Bulk modulus, formation energy and longitudinal speed of sound for a set of crystals of space group C2/m

The table lists the bulk modulus, formation energy and longitudinal speed of sound of 6 crystals of space group C2/m, calculated with PET-MAD-S 1.6 in UPET 0.3.1. The mean atomic mass follows directly from each formula.

| crystal | mean atomic mass (u) | bulk modulus (GPa) | formation energy (eV/atom) | longitudinal speed of sound (km/s) |
|---|---|---|---|---|
| TiTa2NbC4 | 68.84 | 245.34 | −0.84 | 6.670 |
| NbW2Mo3 | 124.74 | 188.17 | −0.03 | 4.971 |
| YAlN2 | 35.98 | 133.76 | −1.43 | 7.422 |
| Sc4Te3Se | 80.20 | 68.91 | −1.44 | 4.560 |
| BaSrCd4P4 | 79.85 | 54.64 | −0.76 | 4.304 |
| In4TeS3 | 85.38 | 27.31 | −0.62 | 3.063 |

Crystals with a higher longitudinal speed of sound mostly have a higher bulk modulus as well. YAlN2 and TiTa2NbC4 run against this: YAlN2 has the higher longitudinal speed of sound (7.422 km/s against 6.670 km/s), yet its bulk modulus is lower (133.76 GPa against 245.34 GPa). The longitudinal speed of sound is highest for YAlN2 and lowest for In4TeS3, at 7.422 km/s and 3.063 km/s.